We calculate the band gap on the k-point mesh and maximum atomic spin moment of 14 crystals of space group Cmcm with PBE+U in VASP, and the following table reports the results. A gap below 0.1 eV counts as zero.

```
crystal     gap on the k-point mesh (eV)  max. spin moment of an atom (μB)
CsHfFeF7                            4.60                               3.8
Zr2NiO5                             4.09                               1.8
RbZrCoF7                            3.24                               2.8
KCr3Si2O9                           2.51                               2.9
Li2Ta2NiO7                          2.47                               1.8
VMn2BiO6                            2.06                               4.6
Mg2CrAsO6                           1.03                               2.9
Na4CrPdO5                           0.91                               2.1
Cs3Fe2O4                            0.82                               3.7
Eu3Ru2Ge3                           0.00                               6.7
Gd3Al2Ge2                           0.00                               7.0
Eu3ReC7                             0.00                               6.7
Gd3WSiB6                            0.00                               6.9
Gd3WB7                              0.00                               6.9
```

For the 3 crystals that contain gadolinium, the band gap on the k-point mesh averages 0.00 eV. The remaining crystals average 1.98 eV. On the whole, the maximum atomic spin moment falls as the band gap on the k-point mesh rises, although the trend admits exceptions. Compare CsHfFeF7 with Na4CrPdO5. The band gap on the k-point mesh of CsHfFeF7 is larger (4.60 eV against 0.91 eV), while its maximum atomic spin moment is larger (3.8 μB against 2.1 μB).